### Effective electron mass and band gap of crystals that contain hafnium

I ran PBEsol calculations in VASP for 10 crystals that contain hafnium and collected their effective electron mass and band gap in the table below. The crystal structures were relaxed beforehand with PBE. Mean atomic masses are taken from the formulas, not from the calculations.

```
crystal        structure  electron mass (mₑ)  mean atomic mass (u)  band gap (eV)
Ba2Hf2S3O3          Fmmm                0.29                  77.6            0.8
LaHfNO2             Pmma                0.54                  72.7            1.3
Hf2Si3GeN8            Cm                0.30                  44.7            1.9
Ba7CaHf8O24        Pm-3m                0.47                  70.3            3.4
HfSi4Ge2SnO16         C2                0.75                  33.8            3.7
Sr2ZrHfO6         P4/mcc                0.67                  54.1            3.7
Sr2ZrHfO6         P4/mbm                0.67                  54.1            3.7
ZrHfSiGeO8           I-4                1.46                  41.5            4.0
MgHf2ZnO6             R3                0.41                  54.3            4.2
SrHfO2F2             R3m                1.78                  56.0            4.5
```

- No crystal in the table exceeds SrHfO2F2 in effective electron mass (1.78 mₑ), and none falls below Ba2Hf2S3O3 (0.29 mₑ).
- I see a tendency for the effective electron mass to follow the band gap: where the band gap is larger, the effective electron mass is mostly larger too.
- One exception is MgHf2ZnO6: its band gap is larger than that of HfSi4Ge2SnO16 (4.2 eV against 3.7 eV), yet its effective electron mass is smaller (0.41 mₑ against 0.75 mₑ).
- Mean effective electron mass: 1.04 mₑ for the 3 crystals that contain strontium, 0.60 mₑ for the others.